## Properties of crystals that contain phosphorus: density and formation energy

Using CP2K 2026.2, the density and formation energy of 9 crystals that contain phosphorus were calculated with PBE. The results are tabulated below.

```
crystal            density (g/cm³)  formation energy (eV/atom)
In2PN (P-4m2)                  5.4                        0.06
Al4Sb3As3P4 (R3m)              3.9                       −0.19
Ga2In3SbAsP3 (Pm)              4.8                       −0.22
W3Mo3B2P2 (Amm2)              11.9                       −0.23
BaFe2AsP (I4mm)                6.1                       −0.61
Zr2AlP (Pmn2_1)                5.5                       −0.92
SrLiP (P-62m)                  3.1                       −0.98
Sc2BiP (R-3m)                  6.0                       −1.11
LaPO4 (I4_1/amd)               4.6                       −2.91
```

Across the table, the density shows no clear dependence on the formation energy.